The following table gathers 17 crystals of space group I-42d, together with their band gaps as calculated at the PBE level in CP2K. The crystal structures used here had been relaxed beforehand with PBEsol. The mean atomic mass in the table is not a result of the calculations, since it follows directly from the chemical formula.

\begin{tabular}{lrr}
\hline
crystal & band gap (eV) & mean atomic mass (u) \\
\hline
Si2GeN4 & 3.34 & 26 \\
GaAlP2 & 1.65 & 40 \\
Zn2GeO4 & 2.05 & 38 \\
CuGeP2 & 0.00 & 50 \\
In2SbAs & 0.00 & 107 \\
ZnGeP2 & 1.22 & 50 \\
LiPN2 & 3.81 & 16 \\
LiAgF2 & 1.34 & 38 \\
CuBS2 & 1.70 & 35 \\
MgSiN2 & 3.65 & 20 \\
In2AsP & 0.17 & 84 \\
ZnCdTe2 & 1.09 & 108 \\
LiBO2 & 7.78 & 12 \\
GaInP2 & 1.17 & 62 \\
GeSe2 & 1.38 & 77 \\
TaNbGa2O8 & 2.11 & 45 \\
InCuSe2 & 0.00 & 84 \\
\hline
\end{tabular}

On the whole, the band gap falls as the mean atomic mass rises: where the mean atomic mass is higher, the band gap is usually smaller. You can see an exception in ZnCdTe2 and CuGeP2: ZnCdTe2 has the higher mean atomic mass of the two, 108 u compared with 50 u, and still its band gap (1.09 eV) is larger than that of CuGeP2 (0.00 eV). Grouping the crystals gives the following means for the band gap: 4.31 eV for the 3 that contain lithium, and 1.40 eV for the remainder.